Below are the minimum optical phonon frequency, minimum direct gap and maximum zone-centre phonon frequency without LO shift of 6 crystals that contain hafnium. Each value was computed with PBE in CP2K 2026.2.

| crystal | min. optical phonon at Γ (cm⁻¹) | minimum direct gap (eV) | max. phonon at Γ, no LO shift (cm⁻¹) |
|---|---|---|---|
| HfNiPb (half-Heusler) | 137.31 | 1.18 | 203.96 |
| Hf2SN2 (P6_3/mmc) | 51.21 | 2.01 | 625.62 |
| HfTiO4 (Cmmm) | −195.45 | 2.11 | 786.55 |
| Hf2SiGeO8 (C2) | −64.46 | 4.63 | 1050.00 |
| HfGeO4 (I-4m2) | 131.28 | 2.89 | 701.93 |
| HfTiS4 (I4_1/amd) | −38.14 | 1.14 | 476.61 |

Crystals with a higher maximum zone-centre phonon frequency without LO shift tend to have a larger minimum direct gap. HfTiO4 and HfGeO4 run against this tendency. Although the maximum zone-centre phonon frequency without LO shift of HfTiO4 is higher, 786.55 cm⁻¹ as against 701.93 cm⁻¹, its minimum direct gap (2.11 eV) is smaller than that of HfGeO4 (2.89 eV). Averaged over the 3 crystals that contain oxygen, the minimum direct gap is 3.21 eV, compared with 1.44 eV for the rest.

In the table, a negative frequency denotes an imaginary frequency. An imaginary frequency shows that the structure is not stable in this form.